**Summary of Fermi velocity and density of states near the Fermi level across crystals of three elements**

Entries: 16 crystals of three elements. Columns: Fermi velocity and density of states near the Fermi level, as calculated with PBEsol in VASP 6.6.1.

```
crystal	structure	mean Fermi velocity (×10⁵ m/s)	DOS within 0.2 eV of the Fermi level (states/eV per atom)
FeNiSb	half-Heusler	1.7	1.884
MnNi2Pt	Pmmm	2.1	1.427
NiPtRu2	P-6m2	3.1	1.248
TiIrRu2	P4/mmm	3.4	1.112
TaW2C	R-3m	3.9	0.625
AlGaCo2	Heusler	2.8	0.590
AlInBi2	R-3m	8.7	0.581
Y2NiIr	Heusler	5.9	0.547
ZnAlCo	half-Heusler	5.6	0.544
InAuSi	I4mm	10.1	0.427
Cu2SeO	R-3m	5.4	0.426
GaAlSb2	Cm	10.1	0.390
In2CuSn	C2/m	11.1	0.388
MgNbPt2	P4/mmm	6.1	0.387
Li2AgGe	Heusler	10.1	0.290
Zn2TeSe	P-6m2	5.6	0.230
```

The density of states near the Fermi level is highest for FeNiSb and lowest for Zn2TeSe, at 1.884 states/eV per atom and 0.230 states/eV per atom. The density of states near the Fermi level tends to fall as the Fermi velocity rises, with some exceptions. The comparison between InAuSi and Zn2TeSe breaks the pattern. The Fermi velocity is 10.1 ×10⁵ m/s for InAuSi and 5.6 ×10⁵ m/s for Zn2TeSe, but the density of states near the Fermi level of InAuSi, 0.427 states/eV per atom, is higher than the 0.230 states/eV per atom found for Zn2TeSe. Mean density of states near the Fermi level: 1.276 states/eV per atom for the 4 crystals that contain nickel, 0.499 states/eV per atom for the rest.